The electronic permittivity and longitudinal speed of sound of 16 crystals that contain potassium were determined by PBE calculations in VASP and are presented below. The mean atomic mass requires no calculation and is obtained from the chemical formula.

<table>
<tr><th>crystal</th><th>structure</th><th>mean atomic mass (u)</th><th>electronic relative permittivity</th><th>longitudinal speed of sound (km/s)</th></tr>
<tr><td>K2TaSbO6</td><td>Fm-3m</td><td>48</td><td>4.601</td><td>7.31</td></tr>
<tr><td>KLaZr2O6</td><td>P4/mmm</td><td>46</td><td>4.743</td><td>7.10</td></tr>
<tr><td>KLiTa2O6</td><td>Cmmm</td><td>50</td><td>5.375</td><td>6.58</td></tr>
<tr><td>KYF4</td><td>R-3m</td><td>34</td><td>2.179</td><td>4.97</td></tr>
<tr><td>KAgSiF6</td><td>F-43m</td><td>32</td><td>2.030</td><td>4.00</td></tr>
<tr><td>KCl</td><td>rock salt</td><td>37</td><td>2.285</td><td>3.88</td></tr>
<tr><td>KAgSnF6</td><td>F-43m</td><td>42</td><td>2.312</td><td>3.58</td></tr>
<tr><td>K2Se</td><td>antifluorite</td><td>52</td><td>3.302</td><td>3.49</td></tr>
<tr><td>CsK3Cl4</td><td>Pm-3m</td><td>49</td><td>2.301</td><td>3.36</td></tr>
<tr><td>K2BrCl</td><td>P4/mmm</td><td>48</td><td>2.387</td><td>3.20</td></tr>
<tr><td>KNa3Te2</td><td>P-4m2</td><td>61</td><td>4.129</td><td>3.09</td></tr>
<tr><td>K3NaTe2</td><td>P-4m2</td><td>66</td><td>3.692</td><td>2.89</td></tr>
<tr><td>CsK3I2Br2</td><td>I4/mmm</td><td>83</td><td>2.614</td><td>2.47</td></tr>
<tr><td>RbKHfCl6</td><td>F-43m</td><td>57</td><td>2.755</td><td>2.41</td></tr>
<tr><td>CsRbK2I2Br2</td><td>I-4m2</td><td>89</td><td>2.604</td><td>2.38</td></tr>
<tr><td>CsKSnCl6</td><td>F-43m</td><td>56</td><td>2.740</td><td>2.31</td></tr>
</table>

In general, the mean atomic mass is lower where the longitudinal speed of sound is higher, although the relation is not strict. This tendency is not without exceptions. Although K2TaSbO6 has the higher longitudinal speed of sound (7.31 km/s against 4.00 km/s for KAgSiF6), its mean atomic mass of 48 u is higher than that of KAgSiF6, 32 u. Separating the 3 crystals that contain oxygen from the rest gives mean longitudinal speed of sound values of 7.00 km/s and 3.23 km/s, respectively.